Formation energy and volume per atom of crystals that contain gallium

The table lists formation energy and volume per atom for 10 crystals that contain gallium. All values are calculated with SevenNet-l3i5+D3(BJ) in SevenNet.

```json
[
  {"crystal": "Zn2AlGa3O8", "structure": "R-3m", "formation energy (eV/atom)": -2.051, "volume per atom (Å³)": 10.34},
  {"crystal": "Ga2O3", "structure": "C2/m", "formation energy (eV/atom)": -1.923, "volume per atom (Å³)": 10.76},
  {"crystal": "GaInSbAs", "structure": "Pmm2", "formation energy (eV/atom)": -0.126, "volume per atom (Å³)": 28.58},
  {"crystal": "Al2GaIn3Se4S2", "structure": "Cm", "formation energy (eV/atom)": -0.584, "volume per atom (Å³)": 25.97},
  {"crystal": "LuAlGa2O6", "structure": "R3", "formation energy (eV/atom)": -2.638, "volume per atom (Å³)": 10.25},
  {"crystal": "AlGaO3", "structure": "R3c", "formation energy (eV/atom)": -2.502, "volume per atom (Å³)": 9.21},
  {"crystal": "GaBiCS", "structure": "R3m", "formation energy (eV/atom)": 0.226, "volume per atom (Å³)": 21.64},
  {"crystal": "GaInSeS", "structure": "P-6m2", "formation energy (eV/atom)": -0.585, "volume per atom (Å³)": 25.66},
  {"crystal": "Ga2CS", "structure": "R3m", "formation energy (eV/atom)": -0.141, "volume per atom (Å³)": 15.75},
  {"crystal": "GaInAsP", "structure": "Pmn2_1", "formation energy (eV/atom)": -0.269, "volume per atom (Å³)": 24.20}
]
```

GaInSbAs has the largest volume per atom (28.58 Å³), and AlGaO3 has the smallest volume per atom (9.21 Å³). Crystals with a larger volume per atom mostly have a higher formation energy.

Against the trend, Al2GaIn3Se4S2 has a larger volume per atom than GaBiCS, 25.97 Å³ against 21.64 Å³, while its formation energy of -0.584 eV/atom is lower than the 0.226 eV/atom of GaBiCS. A further exception: although the volume per atom of GaInSeS (25.66 Å³) is larger than that of Ga2CS (15.75 Å³), the formation energy of GaInSeS (-0.585 eV/atom) is lower than that of Ga2CS (-0.141 eV/atom).